Maximum gap near the Fermi level and defect formation energy of calcium interstitials

This table covers 7 calcium interstitials. It shows maximum gap near the Fermi level and defect formation energy. Each value is a PBEsol result from VASP 6.6.1.

| crystal | crystal structure | defect | max. gap near the Fermi level (eV) | defect formation energy (eV) |
|---|---|---|---|---|
| Sr3CaHF7 | Amm2 | Ca interstitial, cell of 25 atoms | 4.1 | 3.5 |
| SrCaSi | Pnma | Ca interstitial, cell of 25 atoms | 0.4 | 2.5 |
| Ca6MnN5 | P6_3/mcm | Ca interstitial, cell of 25 atoms | 0.4 | 2.5 |
| Ca2ZnN2 | I4/mmm | Ca interstitial, cell of 26 atoms | 0.4 | 2.4 |
| CaCN2 | R-3m | Ca interstitial, cell of 33 atoms | 1.6 | 1.8 |
| CaSbAsO6 | P312 | Ca interstitial, cell of 28 atoms | 1.7 | -0.7 |
| CaTeO4 | I4_1/a | Ca interstitial, cell of 25 atoms | 1.7 | -2.7 |

The highest defect formation energy belongs to the Ca interstitial in Sr3CaHF7 (3.5 eV). The lowest defect formation energy belongs to the Ca interstitial in CaTeO4 (-2.7 eV). In this table, defect formation energy and maximum gap near the Fermi level show no clear relation.